## Calculated surface energy, work function and density of states near the Fermi level of films with (10-10) faces that contain hafnium

Consider the 10 films with (10-10) faces that contain hafnium in the table below, whose surface energy, work function and density of states near the Fermi level have been obtained from r2SCAN calculations run in GPAW.

| crystal | crystal structure | film | surface energy (J/m²) | work function (eV) | DOS within 0.2 eV of the Fermi level (states/eV per atom) |
|---|---|---|---|---|---|
| Hf(10-10) | hcp | 5.5 Å | 2.084 | 4.00 | 1.499 |
| HfAl2(10-10) | P6_3/mmc | 4.5 Å | 1.829 | 3.88 | 0.764 |
| HfNi2Sb(10-10) | P6_3/mmc | 10.8 Å | 2.196 | 3.79 | 0.651 |
| HfReSi(10-10) | P-62m | 6.0 Å | 2.947 | 4.24 | 0.574 |
| HfGaNi(10-10) | P-62m | 11.8 Å | 2.382 | 4.06 | 0.513 |
| HfAlNi(10-10) | P-62m | 17.7 Å | 2.415 | 3.96 | 0.458 |
| Hf2TiC3(10-10) | P-3m1 | 11.1 Å | 4.113 | 3.58 | 0.401 |
| HfN(10-10) | NiAs type | 10.8 Å | 2.230 | 3.94 | 0.357 |
| HfTiN2(10-10) | P-3m1 | 8.9 Å | 2.587 | 3.86 | 0.343 |
| HfTi2CN2(10-10) | P-3m1 | 10.7 Å | 2.998 | 4.09 | 0.322 |

Of all the crystals in the table, Hf(10-10) has the highest density of states near the Fermi level, 1.499 states/eV per atom, and HfTi2CN2(10-10) the lowest, 0.322 states/eV per atom. If we order the crystals by density of states near the Fermi level, the surface energy mostly decreases along the list, so a higher density of states near the Fermi level tends to come with a lower surface energy. One exception is HfReSi(10-10) compared with HfN(10-10). Its density of states near the Fermi level of 0.574 states/eV per atom exceeds the 0.357 states/eV per atom of HfN(10-10), while its surface energy of 2.947 J/m² is higher than the 2.230 J/m² of HfN(10-10). Likewise, Hf2TiC3(10-10) has a higher density of states near the Fermi level than HfTiN2(10-10) (0.401 states/eV per atom versus 0.343 states/eV per atom), but its surface energy is higher, with 4.113 J/m² for Hf2TiC3(10-10) compared with 2.587 J/m² for HfTiN2(10-10). Taking the 3 crystals that contain nitrogen as one group, we find a mean density of states near the Fermi level of 0.341 states/eV per atom, and for all other crystals 0.694 states/eV per atom.